Listed are 9 single layers that contain selenium together with their mean nearest-neighbour distance and minimum direct gap. The numbers come from calculations with PBEsol, run in VASP.

```
crystal         mean nearest-neighbour distance (Å)  minimum direct gap (eV)
Zr3Se4S2                                     2.6021                     1.17
GaIn2Sb3Se9                                  2.6991                     0.92
Bi4TeSe5                                     2.8989                     1.18
PtSn2Se2S4                                   2.4759                     1.70
MgSc2Se4                                     2.5362                     1.85
Zr2TiSe3S3                                   2.4980                     0.63
Ga3In3Se4S2                                  2.4597                     1.80
Al3GaIn2Te3Se6                               2.5240                     1.03
CdBi2Se4                                     2.8265                     1.21
```

In this table the mean nearest-neighbour distance and the minimum direct gap show no clear relation to each other. The minimum direct gap spans a range from 0.63 eV for Zr2TiSe3S3 up to 1.85 eV for MgSc2Se4, which mark the smallest and largest values in the set.